The table below gives the volume per atom and minimum optical phonon frequency of 8 crystals of three elements, calculated with PET-OMat-S in UPET.

\begin{tabular}{lrrr}
\hline
crystal & structure & volume per atom (Å³) & min. optical phonon at Γ (cm⁻¹) \\
\hline
Cu2AgRh & Pmm2 & 14.11 & 88.65 \\
Ni2RuSi6 & P-3m1 & 13.97 & 65.52 \\
VGaC2 & R3m & 12.26 & 138.03 \\
HfMoO5 & C2/m & 14.59 & 52.83 \\
TiAl2Mo & P4/mmm & 15.75 & 117.93 \\
KNaGe7 & P3m1 & 22.56 & 39.85 \\
Ba2SnO4 & I4/mmm & 17.11 & 84.45 \\
YAl4N5 & I4/mmm & 10.08 & -165.45 \\
\hline
\end{tabular}

The largest volume per atom in the table belongs to KNaGe7, at 22.56 Å³, and the smallest to YAl4N5, at 10.08 Å³. There is no evident connection here between volume per atom and minimum optical phonon frequency.

Frequencies listed as negative in the table are imaginary. Where they occur, the structure is not stable in the form given.